Calculated distance to the site's neighbours, change in volume per atom and maximum gap near the Fermi level for chlorine-doped crystals

We calculate the distance to the site's neighbours, change in volume per atom and maximum gap near the Fermi level of 10 chlorine-doped crystals with PBEsol in VASP and collect the values in the table below.

\begin{tabular}{lrrrrr}
\hline
crystal & crystal structure & defect & mean distance to neighbours (Å) & change in volume (\%) & max. gap near the Fermi level (eV) \\
\hline
YScO3 & R32 & Cl-doped, cell of 30 atoms & 2.6298 & 3.9 & 4.1 \\
ZrHfSi2O8 & I-4 & Cl-doped, cell of 24 atoms & 2.2606 & 5.2 & 3.9 \\
Pb2CBr2O3 & P4/mbm & Cl-doped, cell of 32 atoms & 3.4986 & -0.9 & 2.8 \\
BN & zinc blende & Cl-doped, cell of 32 atoms & 1.9854 & 6.0 & 2.5 \\
AlInO3 & R-3 & Cl-doped, cell of 40 atoms & 2.3460 & 4.1 & 2.2 \\
TiO2 & P4\_2/mnm & Cl-doped, cell of 24 atoms & 2.3689 & 4.7 & 1.9 \\
Zn5CdS6 & P3m1 & Cl-doped, cell of 36 atoms & 2.5958 & 2.0 & 1.2 \\
SiC & P6\_3mc & Cl-doped, cell of 32 atoms & 2.3730 & 4.0 & 1.0 \\
Al2CS & R3m & Cl-doped, cell of 28 atoms & 2.5217 & 0.3 & 0.7 \\
Sn2SeS3 & Imm2 & Cl-doped, cell of 24 atoms & 2.7745 & 0.3 & 0.4 \\
\hline
\end{tabular}

Cl-doped Pb2CBr2O3 has the largest distance to the site's neighbours in the table, 3.4986 Å, and Cl-doped BN the smallest, 1.9854 Å. A larger change in volume per atom tends to go with a smaller distance to the site's neighbours. Compare Cl-doped YScO3 with Cl-doped Al2CS: Cl-doped YScO3 has the larger change in volume per atom (3.9 % versus 0.3 %) but the larger distance to the site's neighbours (2.6298 Å versus 2.5217 Å). Averaged over the 3 crystals that contain carbon, the distance to the site's neighbours is 2.7978 Å. The remaining crystals average 2.4230 Å.